### Change in volume per atom and substitution energy of aluminium-doped crystals from calculation

For 10 aluminium-doped crystals, the following table gives the change in volume per atom and substitution energy. These values come from calculations with PET-OMat-S, carried out in UPET.

| crystal | crystal structure | defect | change in volume (%) | substitution energy (eV) |
|---|---|---|---|---|
| NbB | Cmcm | Al-doped, cell of 28 atoms | 3.3 | 2.5 |
| SiGe3O8 | P2/m | Al-doped, cell of 48 atoms | 1.0 | 0.3 |
| MgZnO2 | P4/mmm | Al-doped, cell of 32 atoms | 0.9 | 1.2 |
| SiGe | P1 | Al-doped, cell of 48 atoms | 0.5 | 0.3 |
| Zn2CdS3 | P3m1 | Al-doped, cell of 36 atoms | 0.3 | 0.1 |
| NiSi2 | fluorite | Al-doped, cell of 24 atoms | 0.3 | -0.7 |
| Zn5SeS4 | I-4 | Al-doped, cell of 30 atoms | -0.1 | 0.2 |
| Ga2CdO4 | spinel | Al-doped, cell of 28 atoms | -1.2 | -2.8 |
| MoSn3S8 | R-3m | Al-doped, cell of 24 atoms | -3.1 | -1.2 |
| ScSnSe2I | I-4m2 | Al-doped, cell of 25 atoms | -3.5 | 0.1 |

Al-doped NbB stands out with a change in volume per atom of 3.3 %, the largest in the table, while the change in volume per atom of Al-doped ScSnSe2I, at -3.5 %, is the smallest. On the whole, the substitution energy and the change in volume per atom rise together: where the substitution energy is higher, the change in volume per atom is mostly larger too, with some exceptions. A counterexample is provided by Al-doped ScSnSe2I, whose substitution energy of 0.1 eV is higher than the -2.8 eV of Al-doped Ga2CdO4, while its change in volume per atom (-3.5 %) is nevertheless smaller than the -1.2 % of Al-doped Ga2CdO4. The defects considered here are neutral, and their energies refer to atoms exchanged with the pure elements.